Crystals that contain oxygen, calculated elastic constant C11, mean nearest-neighbour distance and longitudinal speed of sound

The table below lists the elastic constant C11, mean nearest-neighbour distance and longitudinal speed of sound of 8 crystals that contain oxygen, all calculated with PBE in VASP.

```
crystal	C11 (GPa)	mean nearest-neighbour distance (Å)	longitudinal speed of sound (km/s)
CaSiO3 (cubic perovskite)	340.95	1.9538	10.05
GaPb2SbO6 (P4/mmm)	272.63	2.1332	5.21
ScInO3 (P6_3/mmc)	245.98	2.1060	6.63
V2Pb2O7 (Fd-3m)	244.66	2.0147	5.76
NaNbO3 (R-3)	192.32	1.9972	5.60
La2SnPbO6 (R-3)	182.02	2.2069	4.45
RbAlGeO4 (P6_3)	88.95	1.9502	5.26
Ag2O (Pn-3m)	73.52	2.0829	3.24
```

- The highest elastic constant C11 in the table belongs to CaSiO3 (340.95 GPa), and the lowest to Ag2O (73.52 GPa).
- Taken across the table, the crystals with the higher elastic constant C11 mostly show the higher longitudinal speed of sound too.
- It does not hold for GaPb2SbO6 against V2Pb2O7: elastic constant C11 272.63 GPa against 244.66 GPa, but longitudinal speed of sound 5.21 km/s against 5.76 km/s, so the longitudinal speed of sound of GaPb2SbO6 is lower.

Not all of these crystals need exist outside calculations. Some are purely hypothetical, and these results say nothing about whether they can be made.